Here are ionisation energy, electron affinity and mean nearest-neighbour distance for 12 films with (001) faces that contain fluorine. Every value was calculated with PBEsol, using VASP.

| crystal | crystal structure | film | ionisation energy (eV) | electron affinity (eV) | mean nearest-neighbour distance (Å) |
|---|---|---|---|---|---|
| ZnF2(001) | rutile | 6.3 Å | 8.0 | 4.31 | 1.926 |
| MgF2(001) | rutile | 7.6 Å | 7.8 | 1.75 | 1.918 |
| LiF(001) | rock salt | 10.0 Å | 7.7 | 0.72 | 1.989 |
| Mg2Zn3F10(001) | – | 8 Å, Mg at the surface | 7.0 | 2.96 | 1.934 |
| Li2PtF6(001) | P4_2/mnm | 18.3 Å | 6.9 | 4.61 | 1.948 |
| Na2Li3F5(001) | – | 10 Å, Na at the surface | 6.3 | 0.66 | 2.002 |
| RbSO2F(001) | P2_1/m | 6.8 Å | 6.3 | 1.92 | 1.826 |
| RbLiF2(001) | C2/c | 3.9 Å | 6.1 | 0.96 | 1.993 |
| RbF(001) | rock salt | 8.4 Å | 5.8 | 0.79 | 2.779 |
| Rb2KF3(001) | – | 8 Å, Rb at the surface | 5.5 | 0.68 | 2.679 |
| Li3Ag2F5(001) | – | 10 Å, Ag at the surface | 4.8 | 4.77 | 2.081 |
| ZrNF(001) | P2_1/c | 10.6 Å | 3.0 | 1.47 | 2.071 |

There is a tendency for ionisation energy and mean nearest-neighbour distance to move in opposite directions: where the ionisation energy is higher, the mean nearest-neighbour distance is usually smaller. Compare LiF(001) with RbSO2F(001): LiF(001) has the higher ionisation energy, 7.7 eV against 6.3 eV, while its mean nearest-neighbour distance of 1.989 Å is larger than the 1.826 Å of RbSO2F(001). ZnF2(001) has the highest ionisation energy here (8.0 eV), and ZrNF(001) the lowest (3.0 eV).